**Calculated band gap and interlayer binding energy of sheets that contain selenium**

Each of the 12 sheets that contain selenium in the table was calculated with PBE+D3(BJ) using VASP, and the columns give their band gap and interlayer binding energy.

| crystal | form | band gap (eV) | binding energy of the two layers (J/m²) |
|---|---|---|---|
| Pt2TeSe | parallel, Se over Pt | 0.00 | 0.6948 |
| NiPtSe2 | turned 180°, Se over Se | 0.00 | 0.6905 |
| TaSe2 | turned 180°, Se over a hollow | 0.00 | 0.5765 |
| PtSeS | parallel, S over S | 0.38 | 0.5549 |
| Bi2Te2Se | parallel, Te over Se | 0.49 | 0.4251 |
| BiSbTe2Se | turned 180°, Te over Bi | 0.47 | 0.4071 |
| ZrTeSe | parallel, Se over Zr | 0.00 | 0.4024 |
| GeSeS | turned 180°, S over Ge | 0.00 | 0.3542 |
| SnSeS | parallel, S over S | 0.81 | 0.3280 |
| ZnSnSe2 | parallel, Se over Zn | 0.62 | 0.3133 |
| Ga2SeS | turned 180°, S over Ga | 1.75 | 0.2881 |
| Al2SeS | turned 180°, Se over S | 1.80 | 0.1908 |

If the crystals are compared in pairs, the one with the higher interlayer binding energy mostly has the smaller band gap. An exception is found in PtSeS and ZrTeSe, where the crystal with the higher interlayer binding energy, PtSeS (0.5549 J/m² against 0.4024 J/m²), has the larger band gap, 0.38 eV against 0.00 eV. The mean band gap is 0.95 eV for the 5 crystals that contain sulfur and 0.23 eV for all other crystals in the table.